# Calculated distance to the site's neighbours and change in volume per atom of point defects in crystals that contain magnesium

For 8 point defects in crystals that contain magnesium, the distance to the site's neighbours and change in volume per atom were calculated with LDA, using VASP. The results are gathered in the table below.

| crystal | crystal structure | defect | mean distance to neighbours (Å) | change in volume (%) |
|---|---|---|---|---|
| Mg3Zn2O5 | C2/m | Ga-doped, cell of 30 atoms | 2.0543 | 1.84 |
| MgZnCd4Se6 | Pm | Sb-doped, cell of 24 atoms | 2.7030 | 1.46 |
| Mg4CdCuO6 | P2/m | 16.7% N | 2.1364 | 0.61 |
| Mg2SiGeO6 | R3 | Cu-doped, cell of 40 atoms | 2.0893 | 0.07 |
| Mg5Al3 | C2 | 10% Cd | 3.0064 | -0.69 |
| MgZn2O3 | P3m1 | 25% Ni | 1.9209 | -1.56 |
| Mg2TeS | P3m1 | 25% Br | 2.7147 | -1.95 |
| MgZnCd2O4 | P3m1 | Cu-doped, cell of 32 atoms | 1.9463 | -2.28 |

In this table the distance to the site's neighbours and the change in volume per atom show no clear relation to each other. Ga-doped Mg3Zn2O5 and Cu-doped Mg2SiGeO6 have nearly the same distance to the site's neighbours (2.0543 Å and 2.0893 Å), but clearly different changes in volume per atom: 1.84 % and 0.07 %. Among the crystals, 5 contain oxygen. Their mean distance to the site's neighbours is 2.0294 Å, against 2.8080 Å for the other crystals.